The table lists 7 tin vacancies in crystals that contain sulfur. For each, it gives the outward shift of the neighbours, gap between filled and empty levels and maximum shift of a host atom. The values were calculated with LDA in CP2K.

<table>
<tr><th>crystal</th><th>crystal structure</th><th>defect</th><th>mean outward shift of neighbours (Å)</th><th>gap between filled and empty levels (eV)</th><th>max. shift of a host atom (Å)</th></tr>
<tr><td>Sn3Se2S</td><td>P-3m1</td><td>Sn vacancy (next to 6 Se), cell of 23 atoms</td><td>0.022</td><td>0.000</td><td>0.1</td></tr>
<tr><td>Cu2ZnSnS4</td><td>I-4</td><td>Sn vacancy, cell of 31 atoms</td><td>-0.131</td><td>0.000</td><td>0.2</td></tr>
<tr><td>Ge3Sn3Te5S</td><td>P1</td><td>Sn vacancy (next to 6 Te), cell of 23 atoms</td><td>-0.076</td><td>0.000</td><td>0.4</td></tr>
<tr><td>Sn2SeS3</td><td>Pm</td><td>Sn vacancy (next to 5 S and 1 Se), cell of 23 atoms</td><td>-0.033</td><td>0.091</td><td>0.7</td></tr>
<tr><td>TiSnS4</td><td>P3m1</td><td>Sn vacancy, cell of 23 atoms</td><td>-0.057</td><td>0.327</td><td>1.1</td></tr>
<tr><td>ZrSnSe2S2</td><td>P3m1</td><td>Sn vacancy, cell of 23 atoms</td><td>-0.053</td><td>0.370</td><td>1.1</td></tr>
<tr><td>SnS2</td><td>P6_3mc</td><td>Sn vacancy, cell of 23 atoms</td><td>-0.024</td><td>0.653</td><td>1.1</td></tr>
</table>

A larger gap between filled and empty levels generally went with a larger maximum shift of a host atom. This was a tendency, not a strict rule.